Scope: 13 crystals that contain oxygen. Quantities: band gaps. Method: r2SCAN+rVV10, run in VASP 6.6.1. Before these calculations, all structures had been relaxed with r2SCAN. Mean atomic mass is derived from the formula, not from the calculations.

```json
[
  {"crystal": "Hf3SnO8 (P-43m)", "mean atomic mass (u)": 65, "band gap (eV)": 4.66},
  {"crystal": "SrZrO3 (Pnma)", "mean atomic mass (u)": 45, "band gap (eV)": 4.25},
  {"crystal": "KNb4O5F (P4/mmm)", "mean atomic mass (u)": 46, "band gap (eV)": 0.00},
  {"crystal": "LaLuAl2O6 (P4/mmm)", "mean atomic mass (u)": 46, "band gap (eV)": 3.71},
  {"crystal": "PNO (Cc)", "mean atomic mass (u)": 20, "band gap (eV)": 5.77},
  {"crystal": "Zr2HfVO8 (Amm2)", "mean atomic mass (u)": 45, "band gap (eV)": 0.27},
  {"crystal": "LaCuSeO (P4/nmm)", "mean atomic mass (u)": 74, "band gap (eV)": 1.86},
  {"crystal": "TlSbO3 (R-3)", "mean atomic mass (u)": 75, "band gap (eV)": 2.89},
  {"crystal": "TaGaO2 (R-3m)", "mean atomic mass (u)": 71, "band gap (eV)": 0.00},
  {"crystal": "NbPbO3 (cubic perovskite)", "mean atomic mass (u)": 70, "band gap (eV)": 0.00},
  {"crystal": "NiCuO2 (P-4m2)", "mean atomic mass (u)": 39, "band gap (eV)": 0.00},
  {"crystal": "Ba2HfTiO6 (P4/mmm)", "mean atomic mass (u)": 60, "band gap (eV)": 2.22},
  {"crystal": "NaReO4 (I4_1/a)", "mean atomic mass (u)": 46, "band gap (eV)": 3.85}
]
```

The data give no clear link between the band gap and the mean atomic mass.